# Calculated minimum optical phonon frequency, formation energy and elastic constant C11 of crystals with the half-Heusler structure that contain silicon

This table gives calculated minimum optical phonon frequency, formation energy and elastic constant C11 for 9 crystals with the half-Heusler structure that contain silicon. The method is PBEsol, and the program is CP2K 2026.2.

```
crystal,min. optical phonon at Γ (cm⁻¹),formation energy (eV/atom),C11 (GPa)
VMoSi,176.68,0.3582,153.95
NiPdSi,217.08,-0.1752,193.44
PtMoSi,224.38,0.0401,214.97
NiRuSi,228.40,0.0479,223.41
TiCoSi,220.44,-0.5983,260.29
HfNiSi,247.78,-0.8779,298.13
VCoSi,305.98,-0.5730,354.10
NbCoSi,291.46,-0.6686,362.13
TaCoSi,271.02,-0.6717,382.70
```

The minimum optical phonon frequency and the elastic constant C11 tend to rise together: a higher minimum optical phonon frequency usually comes with a higher elastic constant C11. VCoSi and TaCoSi go against the tendency. With 305.98 cm⁻¹ against 271.02 cm⁻¹, the minimum optical phonon frequency of VCoSi is higher, while its elastic constant C11, 354.10 GPa, is lower than that of TaCoSi, 382.70 GPa. Among the 4 crystals that contain cobalt, the mean elastic constant C11 is 339.81 GPa. The other crystals give a mean of 216.78 GPa. Changing one element down its group gives the series VCoSi 354.10 GPa, NbCoSi 362.13 GPa, TaCoSi 382.70 GPa, in which the elastic constant C11 rises at each step. The highest elastic constant C11 belongs to TaCoSi (382.70 GPa), the lowest elastic constant C11 to VMoSi (153.95 GPa).